## Computed work function and surface energy for a set of films with (110) faces

Here the work function and surface energy of 9 films with (110) faces are shown. Each value was calculated in GPAW, with PBE as the method.

```
crystal          crystal structure    film  work function (eV)  surface energy (J/m²)
BaHfZn2(110)                P4/mmm   7.5 Å                2.78                    0.7
Na2CdPb(110)                 F-43m   8.0 Å                3.03                    0.4
Y2ZnPt(110)                 P4/mmm   5.0 Å                3.30                    1.0
ScInN2(110)                 P4/mmm  11.5 Å                3.87                    0.9
NbC(110)               zinc blende  13.7 Å                3.91                    1.9
ZrTiSi2Ge2(110)               F222   8.8 Å                3.98                    1.8
TaNbGa6(110)                  Cmme   6.9 Å                4.31                    1.3
CuAu(110)                   P4/mmm   6.2 Å                4.58                    1.5
VNiPt(110)                    Imm2   4.3 Å                4.82                    1.9
```

As a rule, crystals with a higher surface energy are seen to have a larger work function as well, although there are exceptions. Not all crystals follow the trend, as NbC(110) and CuAu(110) show. The surface energy is higher for NbC(110) (1.9 J/m² versus 1.5 J/m²), but the work function of NbC(110), 3.91 eV, is smaller than that of CuAu(110), 4.58 eV.